**Calculated density and mean nearest-neighbour distance for crystals that contain nickel**

Each of the 9 crystals that contain nickel in the table was calculated with PET-OMat-S in UPET, and the columns give the density and mean nearest-neighbour distance that came out.

| crystal | density (g/cm³) | mean nearest-neighbour distance (Å) |
|---|---|---|
| Mg2Ni (antifluorite) | 3.12 | 2.6484 |
| Ti4Co5Ni (P4/mmm) | 7.13 | 2.5242 |
| Y3Ni13B2 (P6/mmm) | 7.61 | 2.3243 |
| Zr2NiPdSn2 (P-4m2) | 7.88 | 2.6926 |
| NdNi2Ge2 (I4/mmm) | 7.98 | 2.5421 |
| Co3Ni (Cu3Au type) | 9.03 | 2.4829 |
| Co4NiPt3B4 (Amm2) | 12.45 | 2.1331 |
| Ni3Au3Sn2 (R-3m) | 12.51 | 2.6216 |
| MnFe2Ni2Pt3 (Pmmm) | 13.45 | 2.6411 |

Taken side by side, the mean nearest-neighbour distance and the density of these crystals scatter without a clear pattern. MnFe2Ni2Pt3 has the highest density in the table, at 13.45 g/cm³, and Mg2Ni has the lowest density, at 3.12 g/cm³. Mg2Ni and MnFe2Ni2Pt3 have almost the same mean nearest-neighbour distance, 2.6484 Å and 2.6411 Å, but their density differs clearly, 3.12 g/cm³ against 13.45 g/cm³. Whether a given crystal can be made is outside what these calculations reveal, and a few of those listed exist only on paper.